Calculated change in volume per atom and distance to the site's neighbours for point defects in crystals that contain silicon

The values in the table were obtained from PET-MAD-S 1.6 calculations in UPET 0.3.1 and cover the change in volume per atom and distance to the site's neighbours of 9 point defects in crystals that contain silicon.

```
crystal    crystal structure                      defect  change in volume (%)  mean distance to neighbours (Å)
HfTi3Si8                Amm2                    12.5% In                   5.4                            2.894
TiTaSi4                 F222                      25% Sc                   2.1                            2.740
LaInPtSi2               Pmm2                      25% Ge                   1.9                            2.679
Ni3IrSi4                  Pm  As-doped, cell of 32 atoms                   0.9                            2.499
Si3Ge5                  P3m1                    8.33% Ga                   0.4                            2.413
PdSi                    Pnma                    6.25% Ga                   0.3                            2.626
WSi2                  P6_222                     5.56% N                   0.3                            2.608
ZnSiSb2                 P3m1                      25% Ga                   0.0                            2.676
Si2PbC3                 P3m1   P-doped, cell of 36 atoms                  -0.4                            1.871
```

The change in volume per atom and the distance to the site's neighbours mostly rose together: crystals with a larger change in volume per atom generally showed a larger distance to the site's neighbours. As-doped Ni3IrSi4 did not follow this tendency. Its change in volume per atom was larger than that of ZnSiSb2 with 25% Ga (0.9 % against 0.0 %), yet its distance to the site's neighbours was smaller, at 2.499 Å against 2.676 Å.